The table below lists shear modulus and bulk modulus for 17 crystals of two elements. These are calculated values, obtained with PBE using VASP 6.6.1. Unlike the other columns, the mean atomic mass does not depend on the calculations. It is given by the formula.

```json
[
  {"crystal": "NbO (Pm-3m)", "shear modulus (GPa)": 151, "mean atomic mass (u)": 54.45, "bulk modulus (GPa)": 244},
  {"crystal": "Ni3Ir (Cu3Au type)", "shear modulus (GPa)": 107, "mean atomic mass (u)": 92.07, "bulk modulus (GPa)": 238},
  {"crystal": "Ta3W (Fm-3m)", "shear modulus (GPa)": 76, "mean atomic mass (u)": 181.67, "bulk modulus (GPa)": 222},
  {"crystal": "FeRu (CsCl type)", "shear modulus (GPa)": 94, "mean atomic mass (u)": 78.46, "bulk modulus (GPa)": 216},
  {"crystal": "Ge3N4 (I-43d)", "shear modulus (GPa)": 100, "mean atomic mass (u)": 39.13, "bulk modulus (GPa)": 179},
  {"crystal": "PtSi (rock salt)", "shear modulus (GPa)": 27, "mean atomic mass (u)": 111.58, "bulk modulus (GPa)": 165},
  {"crystal": "YN (P6_3/mmc)", "shear modulus (GPa)": 52, "mean atomic mass (u)": 51.46, "bulk modulus (GPa)": 129},
  {"crystal": "AgAu3 (Cu3Au type)", "shear modulus (GPa)": 23, "mean atomic mass (u)": 174.69, "bulk modulus (GPa)": 127},
  {"crystal": "Nb3Al8 (C2/m)", "shear modulus (GPa)": 86, "mean atomic mass (u)": 44.96, "bulk modulus (GPa)": 126},
  {"crystal": "NbCd3 (Cu3Au type)", "shear modulus (GPa)": 48, "mean atomic mass (u)": 107.53, "bulk modulus (GPa)": 95},
  {"crystal": "Ag2Cl (CdI2 type)", "shear modulus (GPa)": 12, "mean atomic mass (u)": 83.73, "bulk modulus (GPa)": 53},
  {"crystal": "Al2In (CdI2 type)", "shear modulus (GPa)": 6, "mean atomic mass (u)": 56.26, "bulk modulus (GPa)": 52},
  {"crystal": "AlSb (zinc blende)", "shear modulus (GPa)": 29, "mean atomic mass (u)": 74.37, "bulk modulus (GPa)": 49},
  {"crystal": "CdSe (P6_3/mmc)", "shear modulus (GPa)": 14, "mean atomic mass (u)": 95.69, "bulk modulus (GPa)": 47},
  {"crystal": "AlSb (Cmcm)", "shear modulus (GPa)": 26, "mean atomic mass (u)": 74.37, "bulk modulus (GPa)": 43},
  {"crystal": "GeSn3 (P-4m2)", "shear modulus (GPa)": 22, "mean atomic mass (u)": 107.19, "bulk modulus (GPa)": 40},
  {"crystal": "Sb7As (R3m)", "shear modulus (GPa)": 21, "mean atomic mass (u)": 115.91, "bulk modulus (GPa)": 34}
]
```

In most cases, a crystal whose shear modulus is higher also has a bulk modulus that is higher. AlSb (Cmcm) goes against this. Its shear modulus is higher than that of Ag2Cl (26 GPa against 12 GPa), yet its bulk modulus is lower (43 GPa against 53 GPa).

A similar case is GeSn3 against Al2In. The shear modulus of GeSn3 is higher (22 GPa versus 6 GPa), but its bulk modulus of 40 GPa is lower than the 52 GPa of Al2In. Splitting the table helps here: the 3 crystals that contain antimony average 42 GPa in bulk modulus, the others 138 GPa. Looking at the bulk modulus, the range runs from 34 GPa for Sb7As up to 244 GPa for NbO.